Table of density and mean nearest-neighbour distance for crystals of space group Cm that contain selenium

This table holds the density and mean nearest-neighbour distance that I calculated for 11 crystals of space group Cm that contain selenium. The calculations were done with optB88-vdW in CP2K. I derived the mean atomic mass from each formula. It is not a calculated result.

| crystal | density (g/cm³) | mean atomic mass (u) | mean nearest-neighbour distance (Å) |
|---|---|---|---|
| HfSnSe2S2 | 5.603 | 87 | 2.60 |
| Bi3SbSe4S2 | 6.524 | 113 | 2.87 |
| HfWSe4 | 8.078 | 113 | 2.60 |
| PtSn2Se3S3 | 5.951 | 85 | 2.57 |
| ZrSn2Se3S3 | 4.768 | 74 | 2.63 |
| Zn3CdSeS3 | 4.445 | 60 | 2.41 |
| Zr4TeSe2S5 | 4.498 | 68 | 2.62 |
| Ge2Sb2Se5 | 5.196 | 87 | 2.68 |
| TiSn2Se3S3 | 4.666 | 69 | 2.58 |
| HfSn2Se3S3 | 5.447 | 83 | 2.63 |
| ZrHf2Se2S4 | 5.743 | 82 | 2.58 |

- Crystals with a higher mean atomic mass mostly have a higher density as well.
- Ge2Sb2Se5 and ZrHf2Se2S4 are an exception. Ge2Sb2Se5 has the higher mean atomic mass (87 u against 82 u). Yet its density is lower, at 5.196 g/cm³ against 5.743 g/cm³.
- The volume per atom of Ge2Sb2Se5 is 27.82 Å³, that of ZrHf2Se2S4 is 23.59 Å³. Because density is mean atomic mass divided by this volume, the roomier packing of Ge2Sb2Se5 makes it the less dense crystal, even though its atoms are heavier.
- I find the highest density for HfWSe4 (8.078 g/cm³) and the lowest for Zn3CdSeS3 (4.445 g/cm³).